Maximum atomic spin moment and maximum gap near the Fermi level of point defects in crystals that contain nitrogen

Below are calculated maximum atomic spin moment and maximum gap near the Fermi level for 19 point defects in crystals that contain nitrogen. Method: HSE06, program: VASP 6.6.1. Before these calculations, the structures had been relaxed with PBEsol.

| crystal | crystal structure | defect | max. spin moment of an atom (μB) | max. gap near the Fermi level (eV) |
|---|---|---|---|---|
| AlBN2 | P3m1 | Mg-doped, −2% biaxial strain in the (0001) plane, cell of 32 atoms | 0.24 | 4.15 |
| LiH2N | I-4 | N vacancy, cell of 31 atoms | 0.07 | 3.45 |
| LiCSN | P6_3mc | Pb-doped, cell of 32 atoms | 0.27 | 2.96 |
| BN | zinc blende | Si-doped, cell of 54 atoms | 0.20 | 2.78 |
| YScGa4N6 | Cm | 25% Zn | 0.38 | 2.77 |
| GaAl3N4 | P-43m | N vacancy, cell of 31 atoms | 0.20 | 2.65 |
| AlGaB3N5 | R3m | Sn-doped, cell of 40 atoms | 0.14 | 2.44 |
| Ge3N4 | P6_3/m | N interstitial, cell of 29 atoms | 0.36 | 2.03 |
| NiCN2 | Cmcm | Ni vacancy, cell of 31 atoms | 1.59 | 1.86 |
| ScAlGa2N4 | P-42m | Pb-doped, cell of 32 atoms | 0.15 | 1.80 |
| GaN | Cmc2_1 | 25% Eu, −1.2% biaxial strain in the (11-20) plane | 5.93 | 1.75 |
| ScAl3N4 | Pm | 6.25% Si | 0.22 | 1.70 |
| ScInN2 | P2/m | In vacancy (site 1 of 2), cell of 23 atoms | 0.39 | 1.65 |
| Li2SnN2 | P-3m1 | Sn vacancy, cell of 44 atoms | 0.43 | 1.43 |
| ScAlGaN3 | I4mm | Hg-doped, −2% biaxial strain in the (001) plane, cell of 30 atoms | 0.13 | 1.24 |
| YSc2Al3N6 | C2 | N interstitial, cell of 37 atoms | 0.23 | 0.93 |
| Y2ScIn3N6 | C2 | 16.7% C | 0.36 | 0.86 |
| AlSnHN2 | P-6m2 | Al-on-Sn antisite, cell of 30 atoms | 0.12 | 0.67 |
| YGa3N4 | P3m1 | 6.25% Ge | 0.38 | 0.21 |

Sorting by maximum atomic spin moment tells little about maximum gap near the Fermi level. The two look unrelated in this set.